Density and band gap of crystals of space group R3m

The density and band gap were calculated for 10 crystals of space group R3m. The method is PBE+D3(BJ). The program is SIESTA. The mean atomic mass is not a calculated result. It follows from the formula.

| crystal | mean atomic mass (u) | density (g/cm³) | band gap (eV) |
|---|---|---|---|
| MgS | 28.18 | 2.057 | 3.491 |
| GaInN2 | 53.14 | 6.371 | 0.170 |
| Ga5As4P | 67.93 | 4.962 | 0.624 |
| GaInSb2 | 107.02 | 5.477 | 0.000 |
| GaInP2 | 61.62 | 4.392 | 0.687 |
| Mg2PCl | 28.76 | 1.913 | 0.346 |
| ZnS | 48.72 | 4.079 | 2.401 |
| GaInAs2 | 83.60 | 5.291 | 0.000 |
| AlInBiSb | 118.14 | 5.781 | 0.000 |
| Ga2TeSe | 86.50 | 5.176 | 0.276 |

The 6 crystals that contain gallium have a mean band gap of 0.293 eV. The others have a mean of 1.559 eV. Crystals with a higher density mostly have a smaller band gap. One exception is GaInN2. It has a higher density than GaInSb2 (6.371 g/cm³ against 5.477 g/cm³), but a larger band gap (0.170 eV against 0.000 eV).

PBE+D3(BJ) tends to give band gaps below the measured ones.